Computed elastic constant C13, density, elastic constant C12 and minimum optical phonon frequency across crystals of space group I4/mmm

Here we look at 13 crystals of space group I4/mmm. Their elastic constant C13, density, elastic constant C12 and minimum optical phonon frequency were calculated in UPET with PET-OMat-S, and the table below shows the results.

```
crystal    C13 (GPa)  density (g/cm³)  C12 (GPa)  min. optical phonon at Γ (cm⁻¹)
Pt5B             219           18.643      246.9                               20
Ta3Nb2           155           13.248      155.3                               55
FeCo4Ni4         151            8.922       64.7                              164
InNi3            142            9.305      119.9                              145
MnFe3Pd4         132            9.545       64.0                               64
CoNi4Si10        123            4.835       98.5                               81
ZrHf4N5          122           12.373      213.3                               82
Al3Fe4           105            5.765       93.1                              129
Mn8Cr             89            8.076      221.1                              -95
YScPb             37            6.854       43.1                               59
LaMo2B2           36            7.320      123.6                              109
Li2SiN2           36            1.644       16.3                              228
AlSn2             12            6.014       27.6                               44
```

On the whole, the elastic constant C13 rises along with the density: where the density is higher, the elastic constant C13 is usually higher too. Contrary to this tendency, LaMo2B2 has a higher density than CoNi4Si10 (7.320 g/cm³ against 4.835 g/cm³), while its elastic constant C13 is lower (36 GPa against 123 GPa). Of all the crystals here, Pt5B has the highest density (18.643 g/cm³), while Li2SiN2 has the lowest (1.644 g/cm³). When you look through the phonon frequencies in the table, keep in mind that a negative value stands for an imaginary frequency, so any such value shows that the structure is not stable in this form.